### Table of density and mean nearest-neighbour distance for crystals of three elements

This report covers 10 crystals of three elements. Their density and mean nearest-neighbour distance were obtained from PET-OMAD-S calculations carried out with UPET. Unlike the other columns, the mean atomic mass needs no calculation. It follows from the formula.

| crystal | density (g/cm³) | mean nearest-neighbour distance (Å) | mean atomic mass (u) |
|---|---|---|---|
| GaAlN2 (P3m1) | 4.74 | 1.9094 | 31.2 |
| WSiO4 (Cmmm) | 8.14 | 1.8209 | 46.0 |
| Ti2SiGe (P2/m) | 5.51 | 2.6031 | 49.1 |
| Al2InNi3 (P-3m1) | 7.40 | 2.4618 | 57.5 |
| MgZnSe2 (P6_3mc) | 4.24 | 2.4732 | 61.9 |
| LaMgAg2 (Heusler) | 6.74 | 3.1175 | 94.7 |
| HfTaB2 (P4/mmm) | 12.43 | 2.3320 | 95.3 |
| HgSnS2 (P-4m2) | 5.48 | 2.6180 | 95.9 |
| LaSbTe (P4/nmm) | 6.93 | 3.1824 | 129.4 |
| TiTa5Ru6 (P2/m) | 14.15 | 2.6272 | 129.9 |

The largest mean nearest-neighbour distance belongs to LaSbTe (3.1824 Å), the smallest mean nearest-neighbour distance to WSiO4 (1.8209 Å). A higher mean atomic mass is usually found in the crystals with a larger mean nearest-neighbour distance, although not in every case.

Compare Ti2SiGe with HfTaB2. Although Ti2SiGe has a larger mean nearest-neighbour distance (2.6031 Å versus 2.3320 Å), its mean atomic mass is lower (49.1 u versus 95.3 u). We see the same kind of deviation for LaMgAg2 relative to HgSnS2. Its mean nearest-neighbour distance is larger (3.1175 Å, compared with 2.6180 Å for HgSnS2), and still its mean atomic mass is lower, at 94.7 u as opposed to 95.9 u. Ti2SiGe and HgSnS2 have almost the same mean nearest-neighbour distance, 2.6031 Å and 2.6180 Å, but their mean atomic mass differs clearly, 49.1 u against 95.9 u.